UPET was used to compute the mean nearest-neighbour distance and surface energy of 9 films with (001) faces with PET-OMAD-S. The table collects the results.

```
crystal       crystal structure    film  mean nearest-neighbour distance (Å)  surface energy (J/m²)
PbSe(001)             rock salt   9.2 Å                                 2.97                    0.3
LuBi(001)             rock salt   6.2 Å                                 3.04                    0.3
MgAg2(001)                 Immm   4.4 Å                                 2.83                    1.3
AuPt3(001)                 C2/c   4.6 Å                                 2.72                    1.5
Ta2WSi6(001)               C222  19.7 Å                                 2.55                    2.2
Ru2SiGe(001)               P2_1   4.8 Å                                 2.40                    2.3
WP(001)                    Pnma   9.3 Å                                 2.44                    2.4
CrP(001)                   Pnma   8.8 Å                                 2.27                    2.5
Ti4NbN5(001)               Immm   7.5 Å                                 2.01                    3.0
```

Crystals with a higher surface energy mostly have a smaller mean nearest-neighbour distance. The rule is not strict, though. Not every crystal fits. WP(001) has a higher surface energy than Ru2SiGe(001), 2.4 J/m² against 2.3 J/m². Yet its mean nearest-neighbour distance is larger, 2.44 Å against 2.40 Å.